Calculations with PBE in CP2K 2026.2 give the density of states near the Fermi level and work function of the 7 films with (100) faces that contain germanium shown in the table. The calculations use structures relaxed earlier with PBEsol.

```
crystal          crystal structure                    film  DOS within 0.2 eV of the Fermi level (states/eV per atom)  work function (eV)
PtGe(100)                     Pnma                  11.5 Å                                                       0.33                4.76
Ni4PdSi2Ge(100)                  –  9 Å, Pd at the surface                                                       0.50                4.84
LaPd2Ge2(100)               I4/mmm                   8.7 Å                                                       0.62                3.78
ZrHfSiGe(100)               Pmn2_1                   5.7 Å                                                       0.39                3.73
HfTiSi3Ge(100)                  C2                   6.4 Å                                                       0.57                4.11
CoMoGe2(100)                  P2_1                   9.6 Å                                                       0.76                4.58
Ni2SiGe(100)                Pmn2_1                   5.1 Å                                                       0.45                4.63
```

PtGe(100) has the lowest density of states near the Fermi level (0.33 states/eV per atom), and CoMoGe2(100) the highest (0.76 states/eV per atom). The table shows no clear relation between density of states near the Fermi level and work function.